Films that contain antimony: ionisation energy, electron affinity and minimum direct gap

The ionisation energy, electron affinity and minimum direct gap given here for 12 films that contain antimony are computed values. They come from HSEsol calculations carried out with VASP 6.6.1. All calculations start from structures that PBE had already relaxed.

```
crystal               crystal structure                    film  ionisation energy (eV)  electron affinity (eV)  minimum direct gap (eV)
BiSb(010)                        P2_1/m                  11.2 Å                   4.731                   4.353                    0.378
GaInSbAs(100)                      Pmm2                  19.7 Å                   4.999                   4.273                    0.726
In2SbAs(100)                     Pmn2_1                   6.8 Å                   5.200                   4.319                    0.881
GeSnSb2Te5(010)                      Cm                   6.2 Å                   4.860                   3.928                    0.949
AlGa2Sb2As(11-20)                  P3m1                   6.5 Å                   5.327                   4.609                    0.971
Lu2Sc2BiSb2As(11-20)                  –  9 Å, As at the surface                   4.381                   3.835                    1.016
InSb(110)                   zinc blende                   7.0 Å                   5.042                   4.217                    1.307
Li3Sb(110)                        Fm-3m                   9.3 Å                   4.194                   2.715                    1.479
Sn2Sb2Se5(010)                       Cm                  11.8 Å                   5.280                   3.764                    1.525
BiSb3Te3Se3(010)                     Cm                   8.3 Å                   5.399                   3.976                    1.587
Al5SbAs3P(010)                     Imm2                   4.1 Å                   5.565                   3.489                    2.140
Al2SbAs(11-20)                     P3m1                   4.2 Å                   5.944                   3.597                    2.455
```

The electron affinity of AlGa2Sb2As(11-20) is the largest in this set, at 4.609 eV. At the other end, Li3Sb(110) has an electron affinity of 2.715 eV. There is an inverse tendency between minimum direct gap and electron affinity. Crystals with a larger minimum direct gap mostly show a smaller electron affinity.

AlGa2Sb2As(11-20) and GaInSbAs(100) run against this trend. AlGa2Sb2As(11-20) has the larger minimum direct gap (0.971 eV against 0.726 eV). Yet its electron affinity is larger, at 4.609 eV against 4.273 eV. The mean electron affinity is 4.270 eV for the 3 crystals that contain indium. It is 3.807 eV for all other crystals listed.